# Calculation of density of states near the Fermi level, mean nearest-neighbour distance and density for crystals of two elements

The table lists the density of states near the Fermi level, mean nearest-neighbour distance and density of 10 crystals of two elements, as calculated with PW91 in SIESTA. The mean atomic mass is included for reference and follows from the formula rather than from the calculations.

```
crystal,mean atomic mass (u),DOS within 0.2 eV of the Fermi level (states/eV per atom),mean nearest-neighbour distance (Å),density (g/cm³)
InAu2 (P6_3/mmc),169.59,0.28,2.8291,14.364
ReW (CsCl type),185.03,0.90,2.7312,19.589
NaMg (Pmmn),23.65,0.45,3.3051,1.404
LuAl3 (Cu3Au type),63.98,0.33,2.9607,5.789
Ni2Cu5 (C2/m),62.16,0.58,2.5102,8.973
LiMg (CsCl type),15.62,0.41,2.9749,1.280
FePd (CsCl type),81.13,1.41,2.6435,9.474
NaSn2 (I4/mmm),86.80,0.47,3.2350,5.033
OsO2 (rutile),74.08,0.49,1.9682,11.281
ScCu2 (I4/mmm),57.35,0.38,2.6712,6.410
```

Crystals with a higher density tend to have a smaller mean nearest-neighbour distance. One exception is given by InAu2, whose density (14.364 g/cm³) is higher than that of Ni2Cu5 (8.973 g/cm³) while its mean nearest-neighbour distance (2.8291 Å) is larger than that of Ni2Cu5 (2.5102 Å). Of all entries, NaMg has the largest mean nearest-neighbour distance, at 3.3051 Å, while OsO2 has the smallest, at 1.9682 Å.